# Density and bulk modulus of crystals that contain ruthenium from calculation

Listed below are 16 crystals that contain ruthenium, each with its density and bulk modulus as calculated with PET-OMat-S in UPET 0.3.1.

| crystal | structure | density (g/cm³) | bulk modulus (GPa) |
|---|---|---|---|
| RuRe3 | P2_1/m | 18.52 | 322 |
| NiRu3Si8 | R-3m | 5.49 | 157 |
| RuMoGe2 | P2_1 | 9.38 | 174 |
| RuW | Pmma | 15.76 | 282 |
| ZnRu2Sn | P4/mmm | 10.46 | 173 |
| IrRuSi4 | P4/mmm | 7.22 | 173 |
| CoRu7 | Amm2 | 11.87 | 280 |
| NiIrRuSi6 | Imm2 | 6.50 | 161 |
| CoNiRuGe6 | Imm2 | 7.53 | 117 |
| NiPt2Ru | P4/mmm | 15.97 | 239 |
| Hf2NiRu | Immm | 12.92 | 168 |
| CoPtRu2Si8 | P2/m | 6.29 | 158 |
| Ni3Ru7 | Amm2 | 11.31 | 262 |
| Ce2FeRuSi2 | P-4m2 | 7.14 | 77 |
| Cu3Ru | Pmmm | 9.69 | 166 |
| CoIrRuSi6 | I4mm | 6.59 | 162 |

Where the density is higher, the bulk modulus is usually higher too. An exception appears with CoNiRuGe6 and NiIrRuSi6. Although CoNiRuGe6 has the higher density (7.53 g/cm³ against 6.50 g/cm³), its bulk modulus of 117 GPa is lower than the 161 GPa of NiIrRuSi6. Across the table, the bulk modulus is highest for RuRe3 (322 GPa) and lowest for Ce2FeRuSi2 (77 GPa). Among the 6 crystals that contain silicon, the mean bulk modulus is 148 GPa, compared with 218 GPa for the remaining ones.

Whether every one of these crystals can be made is not something these calculations reveal, and some exist only on paper.